Calculated mean nearest-neighbour distance and surface energy are given here for 10 films with (001) faces. The method is PET-MAD-S 1.6, and the program is UPET.

| crystal | crystal structure | film | mean nearest-neighbour distance (Å) | surface energy (J/m²) |
|---|---|---|---|---|
| TaNb2CN2(001) | Immm | 14.2 Å | 2.15 | 1.83 |
| Zn2As3I(001) | C2/c | 7.7 Å | 2.47 | 0.79 |
| LaBi(001) | rock salt | 13.3 Å | 3.26 | 0.50 |
| Ti3CN2(001) | Immm | 13.6 Å | 2.08 | 3.01 |
| Mo(001) | bcc | 7.9 Å | 2.64 | 3.42 |
| In(001) | fcc | 11.7 Å | 3.32 | 0.39 |
| ReTeS(001) | F-43m | 15.1 Å | 2.46 | 0.59 |
| PbSe(001) | rock salt | 15.4 Å | 2.95 | 0.26 |
| Au(001) | bcc | 14.9 Å | 2.82 | 1.22 |
| Zr2TaC2N(001) | I4/mmm | 13.7 Å | 2.19 | 1.87 |

Crystals with a larger mean nearest-neighbour distance mostly have a lower surface energy. The rule has exceptions. One exception is Mo(001). Its mean nearest-neighbour distance of 2.64 Å exceeds the 2.15 Å of TaNb2CN2(001). Its surface energy, 3.42 J/m², is nevertheless higher than the 1.83 J/m² of TaNb2CN2(001). The mean nearest-neighbour distance ranges from 2.08 Å for Ti3CN2(001) to 3.32 Å for In(001).